## Table of maximum atomic spin moment and maximum gap near the Fermi level for phosphorus-doped crystals

Calculated data: maximum atomic spin moment and maximum gap near the Fermi level of 9 phosphorus-doped crystals. Method: PBE. Program: CP2K. Geometries were not relaxed here. They were taken from a relaxation with r2SCAN.

| crystal | crystal structure | defect | max. spin moment of an atom (μB) | max. gap near the Fermi level (eV) |
|---|---|---|---|---|
| LiC | Immm | P-doped, cell of 32 atoms | 0.46 | 2.399 |
| SrCaO2 | R-3m | P-doped, cell of 28 atoms | 0.78 | 1.964 |
| CsLi3S2 | P-3m1 | P-doped, cell of 36 atoms | 0.87 | 1.811 |
| KAuS | Cmcm | P-doped, cell of 24 atoms | 0.69 | 1.355 |
| Ca3CdO4 | Cmmm | P-doped, cell of 32 atoms | 0.73 | 1.342 |
| CaTe2 | Pa-3 | P-doped, cell of 24 atoms | 0.58 | 1.258 |
| KNaSe | half-Heusler | P-doped, cell of 24 atoms | 0.88 | 1.198 |
| Tl3SbS3 | R3m | P-doped, cell of 28 atoms | 0.59 | 0.941 |
| RbCa2AsSe | I-4m2 | P-doped, cell of 25 atoms | 0.77 | 0.212 |

Sorting by maximum gap near the Fermi level does not put the maximum atomic spin moment in any clear order. P-doped LiC has the largest maximum gap near the Fermi level in the table, 2.399 eV. P-doped RbCa2AsSe has the smallest maximum gap near the Fermi level, 0.212 eV.